Volume per atom and effective hole mass of crystals that contain lead

Below are 9 crystals that contain lead with their volume per atom and effective hole mass, all computed with PBEsol using VASP 6.6.1.

```
crystal	volume per atom (Å³)	hole mass (mₑ)
PbPSe3 (P2_1/c)	25.36	0.820
CsAgPb2Br6 (P4/mmm)	38.71	0.367
Zn4Pb4SeS7 (Cm)	23.59	0.684
Li4PbO4 (Cmcm)	10.91	1.705
Li2PbSb2O7 (I4/mmm)	11.97	1.341
CaZrTiPbO6 (P4mm)	13.03	0.807
Pb6SeS5 (P-6m2)	31.89	0.262
CdPb3Se2S2 (R-3m)	25.41	0.281
MgPbSe2 (P6_3mc)	31.58	0.525
```

No crystal in the table exceeds CsAgPb2Br6 in volume per atom (38.71 Å³), and none falls below Li4PbO4 (10.91 Å³). Sorting by effective hole mass roughly reverses the order by volume per atom, with smaller volumes per atom mostly among crystals of larger effective hole mass. The tendency fails for PbPSe3 compared with Zn4Pb4SeS7. Its effective hole mass is larger (0.820 mₑ against 0.684 mₑ), but its volume per atom is larger (25.36 Å³ against 23.59 Å³). Although PbPSe3 and CaZrTiPbO6 almost match in effective hole mass, at 0.820 mₑ and 0.807 mₑ, their volumes per atom differ clearly, at 25.36 Å³ and 13.03 Å³.